Calculated shear modulus and longitudinal speed of sound of crystals of four elements

For 16 crystals of four elements, the shear modulus and longitudinal speed of sound were calculated with PET-OMat-S, using UPET. The values are given in the table below.

| crystal | structure | shear modulus (GPa) | longitudinal speed of sound (km/s) |
|---|---|---|---|
| HfTi5W2C8 | C2/m | 183.43 | 7.7 |
| Y6ScGaN8 | C2/m | 93.27 | 7.0 |
| TaWMoP3 | Amm2 | 129.46 | 6.1 |
| HfWMo2N2 | P4mm | 136.16 | 6.0 |
| V2NiPtSi2 | R3m | 56.58 | 5.5 |
| Al3Co4SiGe4 | I-42m | 43.00 | 5.5 |
| Ni3PdIr2Si3 | Amm2 | 77.04 | 5.3 |
| FeCoPdRh | Pmmm | 80.79 | 5.0 |
| TaFeNiPt | P4mm | 76.56 | 4.5 |
| Al2Ga2Sb3As | Cm | 30.00 | 4.4 |
| Cd5TeSe2S2 | I-4m2 | 15.81 | 3.6 |
| Zn5Hg2Te6S | R3m | 17.04 | 3.2 |
| Na3LiBr2Cl2 | Cmm2 | 3.59 | 3.2 |
| Na3BSe2S | Cc | 9.49 | 3.2 |
| AlGa2In3Te6 | Cm | 17.23 | 3.1 |
| BaHg2SnSe4 | I222 | 13.29 | 2.7 |

Crystals with a higher shear modulus mostly have a higher longitudinal speed of sound as well. An exception is found in FeCoPdRh and V2NiPtSi2: FeCoPdRh has the higher shear modulus of the two (80.79 GPa against 56.58 GPa), yet its longitudinal speed of sound is lower than that of V2NiPtSi2 (5.0 km/s against 5.5 km/s). Averaged over the 3 crystals that contain tungsten, the longitudinal speed of sound is 6.6 km/s, and averaged over the others, 4.3 km/s.